Density of states near the Fermi level and work function of films with (111) faces

Below are the density of states near the Fermi level and work function of 10 films with (111) faces. The values come from RPBE calculations done in GPAW, not from measurement. The geometries used here come from an earlier relaxation with PBEsol.

<table>
<tr><th>crystal</th><th>crystal structure</th><th>film</th><th>DOS within 0.2 eV of the Fermi level (states/eV per atom)</th><th>work function (eV)</th></tr>
<tr><td>CoSi2(111)</td><td>fluorite</td><td>9.2 Å</td><td>0.693</td><td>5.07</td></tr>
<tr><td>Ru(111)</td><td>fcc</td><td>6.5 Å</td><td>0.955</td><td>4.88</td></tr>
<tr><td>TaCo3(111)</td><td>Cu3Au type</td><td>10.4 Å</td><td>1.323</td><td>4.77</td></tr>
<tr><td>NiSi2(111)</td><td>–</td><td>12 Å, Si at the surface</td><td>0.300</td><td>4.49</td></tr>
<tr><td>AlCo3(111)</td><td>Cu3Au type</td><td>4.1 Å</td><td>1.080</td><td>4.20</td></tr>
<tr><td>Al2Pt(111)</td><td>antifluorite</td><td>17.0 Å</td><td>0.415</td><td>4.03</td></tr>
<tr><td>Ni2CuSi3(111)</td><td>–</td><td>12 Å, Cu at the surface</td><td>0.320</td><td>4.01</td></tr>
<tr><td>Fe(111)</td><td>bcc</td><td>4.0 Å</td><td>1.151</td><td>3.77</td></tr>
<tr><td>VNi2Si3(111)</td><td>–</td><td>12 Å, V at the surface</td><td>0.563</td><td>3.75</td></tr>
<tr><td>Co(111)</td><td>fcc</td><td>10.0 Å</td><td>1.129</td><td>3.72</td></tr>
</table>

No clear tendency links the density of states near the Fermi level to the work function in this table. The work function ranges from 3.72 eV for Co(111) to 5.07 eV for CoSi2(111).